For 10 films with (110) faces that contain nitrogen, the table reports band gap, electron affinity and ionisation energy. All entries come from PBEsol calculations run in VASP 6.6.1. Relaxation of the structures had been done with PBE ahead of these runs.

| crystal | crystal structure | film | band gap (eV) | electron affinity (eV) | ionisation energy (eV) |
|---|---|---|---|---|---|
| YSc2GaN4(110) | – | 10 Å, Ga at the surface | 0.2 | 4.564 | 4.80 |
| InN(110) | zinc blende | 10.7 Å | 0.4 | 4.872 | 5.26 |
| YSc2AlN4(110) | – | 10 Å, Al at the surface | 0.4 | 4.303 | 4.69 |
| NbNO(110) | I4_1md | 5.6 Å | 1.9 | 4.534 | 6.43 |
| Sc2InN3(110) | I4/mmm | 9.2 Å | 1.1 | 3.088 | 4.14 |
| AlN(110) | zinc blende | 7.8 Å | 2.2 | 3.299 | 5.53 |
| YSc2InN4(110) | – | 10 Å, In at the surface | 0.4 | 3.915 | 4.29 |
| ScAlN2(110) | P4/mmm | 6.5 Å | 1.2 | 2.492 | 3.69 |
| YN(110) | rock salt | 10.4 Å | 0.5 | 2.415 | 2.96 |
| ScN(110) | rock salt | 6.4 Å | 0.9 | 2.642 | 3.56 |

Crystals with a larger electron affinity mostly have a higher ionisation energy as well, though not without exceptions. YSc2GaN4(110) and AlN(110) run against this tendency: YSc2GaN4(110) has the larger electron affinity of the two (4.564 eV against 3.299 eV), yet its ionisation energy is lower (4.80 eV against 5.53 eV). Similar electron affinity need not mean similar ionisation energy: YSc2GaN4(110) (4.564 eV, 4.80 eV) and NbNO(110) (4.534 eV, 6.43 eV) show this.